### Ionisation energy, electron affinity and band gap for a set of films with (010) faces that contain sulfur

The following table collects the calculated ionisation energy, electron affinity and band gap of 9 films with (010) faces that contain sulfur. The calculations were carried out in CP2K at the LDA level. The structures used here are those obtained earlier by relaxation with PBE.

| crystal | crystal structure | film | ionisation energy (eV) | electron affinity (eV) | band gap (eV) |
|---|---|---|---|---|---|
| Na2Bi2TeS3(010) | Cm | 6.3 Å | 4.8 | 4.4 | 0.4 |
| BiSbTe2S(010) | C2/m | 8.4 Å | 5.1 | 4.3 | 0.8 |
| Ge5Te4S(010) | Cm | 8.3 Å | 5.0 | 4.2 | 0.8 |
| Cs2Rb2Se3S3(010) | Cm | 15.9 Å | 4.4 | 3.6 | 0.8 |
| In2Te2S(010) | Cm | 6.4 Å | 5.4 | 4.3 | 1.1 |
| ZnCd3Se2S2(010) | Cm | 10.4 Å | 5.9 | 4.6 | 1.3 |
| Cd3TeSeS(010) | Cm | 8.8 Å | 5.8 | 4.4 | 1.4 |
| Na2S(010) | Pnma | 8.6 Å | 4.2 | 2.5 | 1.7 |
| Zn4TeSeS2(010) | Cm | 6.1 Å | 5.8 | 3.8 | 2.0 |

A higher ionisation energy goes, as a rule, with a larger electron affinity. The tendency does not hold for Zn4TeSeS2(010) and Na2Bi2TeS3(010). With an ionisation energy of 5.8 eV, Zn4TeSeS2(010) exceeds Na2Bi2TeS3(010) (4.8 eV), but the electron affinity of Zn4TeSeS2(010), 3.8 eV, is smaller than that of Na2Bi2TeS3(010), 4.4 eV. The mean ionisation energy is 5.5 eV over the 4 crystals that contain selenium and 4.9 eV over the remaining ones.